The table below lists change in volume per atom and distance to the site's neighbours for 16 point defects in crystals that contain tin, calculated with PBE in VASP 6.6.1.

```
crystal     crystal structure                                                                defect  change in volume (%)  mean distance to neighbours (Å)
Sn2TeSe                  R-3m                                                               12.5% I                  1.98                           3.3376
Sn                   I4_1/amd                                                              12.5% Al                 -4.33                           2.9659
SnPb2S3                P2_1/m                                            Ag-doped, cell of 24 atoms                 -3.42                           2.8935
GeSnSe4                   I-4                                            In-doped, cell of 30 atoms                 -1.77                           2.6359
Si2GeSn                 P-4m2  Sb-doped, +0.75% biaxial strain in the (001) plane, cell of 32 atoms                  0.07                           2.6354
Ni2CuSn                  Amm2                                            Ga-doped, cell of 32 atoms                 -1.46                           2.6161
Si3Sn                      R3                                            As-doped, cell of 24 atoms                 -1.42                           2.5609
Ge2SnTe2Se               P3m1                                             S-doped, cell of 24 atoms                 -1.89                           2.5274
Si4Sn3                    R3m                                                              16.7% Al                 -3.11                           2.4877
SrSnN2                 P4/nmm                                            Bi-doped, cell of 32 atoms                  1.96                           2.2825
GeSn4C3                 P-43m                                             N-doped, cell of 32 atoms                 -4.20                           2.2504
SnC                    P6_3mc                                                               6.25% B                  0.86                           2.2246
SnS2                    Fd-3m                                             N-doped, cell of 24 atoms                 -1.79                           2.2175
Si4SnC5                 I-4m2                                                                 20% B                  3.35                           2.1474
SnSiO4                   Cmmm                        12.5% N, +3% biaxial strain in the (010) plane                  0.74                           2.0811
ZnSnO3                    R32                                            Al-doped, cell of 40 atoms                 -2.26                           1.9715
```

Knowing the distance to the site's neighbours of a crystal here says little about its change in volume per atom. The distance to the site's neighbours hardly separates N-doped GeSn4C3 (2.2504 Å) from SnC with 6.25% B (2.2246 Å), while the change in volume per atom does: -4.20 % compared with 0.86 %.